We consider 13 crystals of two elements. Their formation energy and elastic constant C11, given in the table, are results of PW91 calculations carried out in VASP 6.6.1.

| crystal | structure | formation energy (eV/atom) | C11 (GPa) |
|---|---|---|---|
| TiRu | CsCl type | −0.7590 | 414 |
| Nb3W | P4/mmm | −0.0153 | 292 |
| HfN | rock salt | −1.7964 | 589 |
| CrSi2 | P6_222 | −0.3037 | 393 |
| AlRu | CsCl type | −0.6603 | 317 |
| GaRu | CsCl type | −0.2607 | 295 |
| Bi5Sb3 | R3m | 0.0002 | 75 |
| ScN | rock salt | −1.9735 | 393 |
| FeRu | CsCl type | 0.1924 | 283 |
| TaNb | CsCl type | 0.0013 | 257 |
| ZrN | rock salt | −1.8065 | 534 |
| AlCo | CsCl type | −0.6327 | 280 |
| HfRu | CsCl type | −0.8045 | 375 |

The highest elastic constant C11 in the table belongs to HfN (589 GPa), the lowest to Bi5Sb3 (75 GPa). A general tendency may be observed here: the higher the elastic constant C11, the lower, as a rule, the formation energy. One exception is Nb3W. Its elastic constant C11 of 292 GPa exceeds the 280 GPa of AlCo, while its formation energy, at −0.0153 eV/atom, is higher than that of AlCo, at −0.6327 eV/atom.